With r2SCAN+D3(BJ)-ATM in the unnamed code, the maximum gap near the Fermi level and maximum atomic spin moment were calculated for 13 point defects in crystals that contain oxygen. The results are listed in the table. Before these calculations, the structures had been relaxed with PBEsol.

| crystal | crystal structure | defect | max. gap near the Fermi level (eV) | max. spin moment of an atom (μB) |
|---|---|---|---|---|
| Gd2O3 | P-3m1 | La-doped, cell of 30 atoms | 4.14 | 6.84 |
| SiO2 | Ima2 | Si vacancy, cell of 35 atoms | 3.76 | 0.77 |
| ZrHfSi2O8 | Cm | V-doped, cell of 36 atoms | 1.53 | 0.71 |
| MgZn4Cd3O8 | Cm | 12.5% Cu | 0.43 | 0.65 |
| La2O3 | C2/m | 16.7% Ba, −4.5% biaxial strain in the (11-20) plane | 3.23 | 0.58 |
| Li4Cd2SiGeO8 | Pm | Cd vacancy (site 1 of 2), cell of 31 atoms | 3.03 | 0.36 |
| HfGeO4 | P6_3mc | As-doped, cell of 36 atoms | 2.01 | 0.34 |
| ScInSi2O7 | C2 | Ga-doped, cell of 33 atoms | 3.67 | 0.33 |
| TaNbAl2O8 | Cm | Zn-doped, cell of 36 atoms | 3.61 | 0.30 |
| Mg3Zn2O5 | R-3m | Zn vacancy, cell of 39 atoms | 3.31 | 0.28 |
| CaSO4 | Pmn2_1 | Ca vacancy, cell of 23 atoms | 6.53 | 0.28 |
| MgZn7O8 | Amm2 | Ag-doped, cell of 32 atoms | 0.85 | 0.28 |
| Zn4SiSnO8 | I-4 | Li-doped, cell of 28 atoms | 2.49 | 0.10 |

At the top of the range in maximum gap near the Fermi level stands the Ca vacancy in CaSO4, with 6.53 eV. At the bottom stands MgZn4Cd3O8 with 12.5% Cu, with 0.43 eV. The maximum gap near the Fermi level and the maximum atomic spin moment are not related in any clear way here. The crystals that contain magnesium number 3. A mean maximum gap near the Fermi level of 1.53 eV is found for them, against 3.40 eV for the rest.